### Band gap and ionisation energy of films that contain phosphorus

This table lists the band gap and ionisation energy of 7 films that contain phosphorus. The values were calculated with LDA in Quantum ESPRESSO. The structures used here come from an earlier relaxation with PBE.

```
crystal	crystal structure	film	band gap (eV)	ionisation energy (eV)
GaPO4(100)	I-4	10.0 Å	3.011	8.7
Al3PN2(110)	Cmc2_1	10.1 Å	2.095	5.8
GaAlP2(11-20)	P3m1	9.7 Å	1.544	5.8
Al5SbAs3P(11-20)	R3m	8.2 Å	0.917	5.4
AlB2P3(110)	Cmc2_1	5.2 Å	0.865	5.7
InP(110)	zinc blende	6.3 Å	0.616	5.4
InBP2(11-20)	R3m	7.4 Å	0.545	5.2
```

The ionisation energy and the band gap seem to rise together. There may be exceptions to this. Comparing AlB2P3(110) and Al5SbAs3P(11-20) shows an exception. The ionisation energy is higher for AlB2P3(110) (5.7 eV) than for Al5SbAs3P(11-20) (5.4 eV). The band gap, however, is smaller for AlB2P3(110) (0.865 eV) than for Al5SbAs3P(11-20) (0.917 eV).